## Crystals that contain phosphorus, minimum direct gap and mean nearest-neighbour distance

For 10 crystals that contain phosphorus, we calculated the minimum direct gap and mean nearest-neighbour distance with revPBE+D3(BJ), using GPAW 26.7.0. The results are collected in the following table.

| crystal | structure | minimum direct gap (eV) | mean nearest-neighbour distance (Å) |
|---|---|---|---|
| ZnSnAsP | Pmm2 | 0.198 | 2.4201 |
| In2AsP | P-4m2 | 0.288 | 2.5685 |
| AlInSbP | Pmm2 | 0.422 | 2.5027 |
| Ga4P3N | P-4m2 | 0.622 | 2.2423 |
| InP | wurtzite | 0.859 | 2.5370 |
| Ga2AsP | Pmn2_1 | 1.010 | 2.3877 |
| GaP | wurtzite | 1.470 | 2.3632 |
| Al2GaP3 | P3m1 | 2.314 | 2.3510 |
| AlP | wurtzite | 2.567 | 2.3481 |
| BP | wurtzite | 2.741 | 1.9383 |

The minimum direct gap is largest for BP (2.741 eV) and smallest for ZnSnAsP (0.198 eV). In most cases, the crystal with the larger mean nearest-neighbour distance has the smaller minimum direct gap. This does not hold for GaP and Ga4P3N. The mean nearest-neighbour distance of GaP is larger (2.3632 Å against 2.2423 Å), but its minimum direct gap of 1.470 eV is larger than the 0.622 eV of Ga4P3N.